The following table gives calculated values of maximum shift of a host atom and outward shift of the neighbours for 13 point defects in crystals that contain phosphorus. The calculations were carried out in VASP at the PBE level.

| crystal | crystal structure | defect | max. shift of a host atom (Å) | mean outward shift of neighbours (Å) |
|---|---|---|---|---|
| AlGaSbP | Pmm2 | Sb vacancy, cell of 31 atoms | 0.67 | -0.4 |
| In2PN | R3m | In vacancy (next to 4 P), cell of 31 atoms | 0.47 | -0.4 |
| GaInP2 | R3m | P vacancy (next to 1 Ga and 3 In), +1.5% biaxial strain in the (0001) plane, cell of 27 atoms | 0.40 | -0.2 |
| CuSi2P3 | P3m1 | P vacancy (next to 1 Cu and 3 Si), cell of 23 atoms | 0.40 | -0.2 |
| Al7GaP2N6 | Cm | N vacancy (site 5 of 6), cell of 31 atoms | 0.30 | -0.1 |
| Al4Ga4As3P5 | Cm | Ga vacancy (site 1 of 4), cell of 31 atoms | 0.27 | -0.1 |
| AlGa5Sb3P3 | P3m1 | Sb-on-P antisite (site 3 of 3), cell of 36 atoms | 0.26 | 0.2 |
| Al5GaAsP5 | Pmm2 | Al-on-P antisite (next to 2 Al and 2 Ga), cell of 24 atoms | 0.19 | 0.1 |
| GaIn5P6 | P3m1 | Ga-on-In antisite (site 3 of 5), cell of 36 atoms | 0.16 | -0.1 |
| Al3As2P | Imm2 | Al vacancy (next to 2 As and 2 P), cell of 29 atoms | 0.14 | -0.1 |
| Ga4AsP3 | Amm2 | Ga-on-P antisite (site 1 of 2), cell of 32 atoms | 0.09 | 0.1 |
| TaNb3P4 | Pmm2 | Ta vacancy, cell of 31 atoms | 0.08 | 0.0 |
| Al8AsP7 | Pmm2 | P-on-Al antisite (site 1 of 6), cell of 32 atoms | 0.06 | 0.0 |

Within the table, the Sb vacancy in AlGaSbP has the largest maximum shift of a host atom, at 0.67 Å, while the P-on-Al antisite in Al8AsP7 has the smallest, at 0.06 Å. As a rule, though not without exceptions, the crystals with a larger maximum shift of a host atom are those with a smaller outward shift of the neighbours.

Not all crystals follow the trend, as the Sb-on-P antisite in AlGa5Sb3P3 and the Ta vacancy in TaNb3P4 show. The maximum shift of a host atom is larger for the Sb-on-P antisite in AlGa5Sb3P3 (0.26 Å versus 0.08 Å), but the outward shift of the neighbours of the Sb-on-P antisite in AlGa5Sb3P3, 0.2 Å, is larger than that of the Ta vacancy in TaNb3P4, 0.0 Å. The 5 crystals that contain arsenic have a mean maximum shift of a host atom of 0.15 Å, while the remaining crystals average 0.34 Å.